Table of band gap and ionisation energy for films that contain aluminium

The table lists the band gap and ionisation energy of 11 films that contain aluminium, as calculated with r2SCAN in VASP. The crystal structures were relaxed with PBE before these calculations.

| crystal | crystal structure | film | band gap (eV) | ionisation energy (eV) |
|---|---|---|---|---|
| Al2CS(11-20) | R3m | 8.6 Å | 0.876 | 4.735 |
| GaAlSb2(11-20) | R3m | 6.6 Å | 0.263 | 4.967 |
| Al2PN(11-20) | R3m | 8.7 Å | 1.106 | 5.223 |
| AlIn4As3P2(11-20) | R3m | 6.4 Å | 0.854 | 5.367 |
| Al2Ga2InAs5(010) | Cm | 6.2 Å | 0.651 | 5.388 |
| AlCuS2(110) | I-42d | 9.4 Å | 1.723 | 5.693 |
| AlAs(11-20) | wurtzite | 6.1 Å | 1.288 | 5.704 |
| Al5AsP4(11-20) | R3m | 7.8 Å | 1.650 | 5.933 |
| AlP(10-10) | wurtzite | 10.1 Å | 2.170 | 5.958 |
| Al4GaP5(100) | I-4m2 | 7.8 Å | 1.701 | 5.961 |
| GaAlN2(010) | Cm | 6.3 Å | 2.661 | 6.110 |

A tendency is seen for the band gap to be larger in crystals whose ionisation energy is higher. Al2Ga2InAs5(010) does not follow this tendency. Compared with Al2CS(11-20), it has the higher ionisation energy (5.388 eV against 4.735 eV), but the smaller band gap (0.651 eV against 0.876 eV). The ionisation energy ranges from 4.735 eV for Al2CS(11-20) to 6.110 eV for GaAlN2(010).